**Formation energy and density of states near the Fermi level of crystals of three elements**

Below are calculated values of the formation energy and density of states near the Fermi level for 11 crystals of three elements, obtained with PBEsol in VASP 6.6.1.

\begin{tabular}{lrrr}
\hline
crystal & structure & formation energy (eV/atom) & DOS within 0.2 eV of the Fermi level (states/eV per atom) \\
\hline
ZnGeB4 & Pmmm & 0.417 & 0.2 \\
Ni8CO & P4/mmm & 0.039 & 1.3 \\
Cu2SnBi & P-6m2 & 0.022 & 0.4 \\
In3Sb2P & P3m1 & -0.069 & 0.1 \\
MnNi2Pt & Pmm2 & -0.080 & 1.1 \\
In2Ni6C & Fm-3m & -0.166 & 0.7 \\
CaLiIn2 & F-43m & -0.315 & 0.5 \\
Zn3Pt3Si2 & Pmmm & -0.316 & 0.3 \\
ZnPd5Se & P4/mmm & -0.327 & 0.3 \\
NbMoO5 & I4mm & -2.234 & 0.3 \\
ZrNbO4 & P4/mmm & -2.976 & 0.7 \\
\hline
\end{tabular}

Across this set, knowing the density of states near the Fermi level of a crystal says little about its formation energy. The density of states near the Fermi level is highest for Ni8CO (1.3 states/eV per atom) and lowest for In3Sb2P (0.1 states/eV per atom).